**The gap between filled and empty levels and maximum atomic spin moment of point defects in crystals that contain iodine**

Using VASP with PBEsol, the gap between filled and empty levels and maximum atomic spin moment were calculated for each of 10 point defects in crystals that contain iodine, and the table records the results.

```
crystal      crystal structure                                              defect  gap between filled and empty levels (eV)  max. spin moment of an atom (μB)
GdBi2IO4                P4/mmm                          La-doped, cell of 32 atoms                                       1.3                             6.777
BaSrI2F2                P2_1/m                           S-doped, cell of 24 atoms                                       0.7                             0.383
K4ICl3                   Pm-3m  K vacancy (next to 4 Cl and 2 I), cell of 31 atoms                                       0.6                             0.280
CaMgAsI                   Pmm2                          Ge-doped, cell of 32 atoms                                       0.5                             0.270
TlAg2I3                   Cmcm                          Te-doped, cell of 24 atoms                                       0.2                             0.285
BaNa4S2I2               P4/mmm                                            12.5% Te                                       0.0                             0.199
Cs2Mg2I3Br3              P-6m2                        Mg vacancy, cell of 29 atoms                                       0.0                             0.258
K2PtI6                  P4/mnc                          Te-doped, cell of 36 atoms                                       0.0                             0.363
K3Mo2IO7              P6_3/mmc                           V-doped, cell of 26 atoms                                       0.0                             0.245
Cs2RbI3                 I4/mmm                        Cs vacancy, cell of 29 atoms                                       0.0                             0.075
```

The table showed a tendency for the gap between filled and empty levels to be larger in crystals whose maximum atomic spin moment was larger. This did not hold for Te-doped K2PtI6 and Ge-doped CaMgAsI. Although the maximum atomic spin moment was larger for Te-doped K2PtI6 (0.363 μB) than for Ge-doped CaMgAsI (0.270 μB), the gap between filled and empty levels of Te-doped K2PtI6 (0.0 eV) was smaller than that of Ge-doped CaMgAsI (0.5 eV).